# Young's modulus and density across crystals of space group Pm that contain nickel, calculated values

For 10 crystals of space group Pm that contain nickel I calculated the Young's modulus and density with SevenNet-0 in SevenNet. The results are in the table that follows.

```
crystal	Young's modulus (GPa)	density (g/cm³)
InNiCuSb	33	8.484
NiPt5Si5Ge	49	11.722
ZrHf2Ti3Al2Ni	51	7.160
CoNi2PdSi2Ge2	92	7.420
MnFe2NiB4	207	6.921
Ti3Co2NiSiGe2	143	6.699
Ni3Pd2Pt2IrSi4	78	11.224
Fe2CoNiB4	208	7.157
CoNiPd2Si2Ge2	80	7.819
Ni3Si2Ge	93	6.878
```

I see a tendency for the density to run against the Young's modulus: where the Young's modulus is higher, the density is mostly lower. An example against the trend: Fe2CoNiB4 has a higher Young's modulus than Ti3Co2NiSiGe2, 208 GPa compared with 143 GPa, and still a higher density, 7.157 g/cm³ compared with 6.699 g/cm³. I find the highest density for NiPt5Si5Ge, 11.722 g/cm³, and the lowest density for Ti3Co2NiSiGe2, 6.699 g/cm³.